Calculations with LDA in SIESTA 5.4.2 supply the density, density of states near the Fermi level, lattice parameter a and minimum optical phonon frequency of 10 crystals with the Heusler structure, and these values make up the table below.

| crystal | density (g/cm³) | DOS within 0.2 eV of the Fermi level (states/eV per atom) | a (Å) | min. optical phonon at Γ (cm⁻¹) |
|---|---|---|---|---|
| LiAl2Ni | 4.115 | 0.24 | 5.779 | 225.19 |
| NbAlRu2 | 9.430 | 0.09 | 6.099 | 203.75 |
| LiAl2Pd | 5.147 | 0.22 | 6.000 | 202.13 |
| LiAl2Pt | 7.863 | 0.24 | 6.002 | 198.34 |
| LiAl2Cu | 3.964 | 0.21 | 5.930 | 198.13 |
| AlGaRu2 | 9.492 | 0.80 | 5.936 | 177.48 |
| Sc2ZnGa | 5.431 | 0.66 | 6.504 | 158.02 |
| NbAgRu2 | 11.218 | 1.18 | 6.202 | 157.05 |
| NaLi2Pb | 5.084 | 0.40 | 6.832 | 140.76 |
| NbPtRu2 | 13.828 | 1.29 | 6.175 | 126.03 |

The minimum optical phonon frequency and the lattice parameter a tend to move in opposite directions: where the minimum optical phonon frequency is higher, the lattice parameter a is mostly smaller. One exception is NbAlRu2. Its minimum optical phonon frequency of 203.75 cm⁻¹ exceeds the 198.13 cm⁻¹ of LiAl2Cu, while its lattice parameter a, at 6.099 Å, is larger than that of LiAl2Cu, at 5.930 Å. A further exception should be recorded. Of LiAl2Pt and AlGaRu2, it is LiAl2Pt that has the higher minimum optical phonon frequency (198.34 cm⁻¹, compared with 177.48 cm⁻¹ for AlGaRu2). Nevertheless, its lattice parameter a is larger, with 6.002 Å for LiAl2Pt and 5.936 Å for AlGaRu2. Consider the series LiAl2Ni 5.779 Å, LiAl2Pd 6.000 Å, LiAl2Pt 6.002 Å. Only one element is exchanged, moving down a group, and the lattice parameter a increases with every step.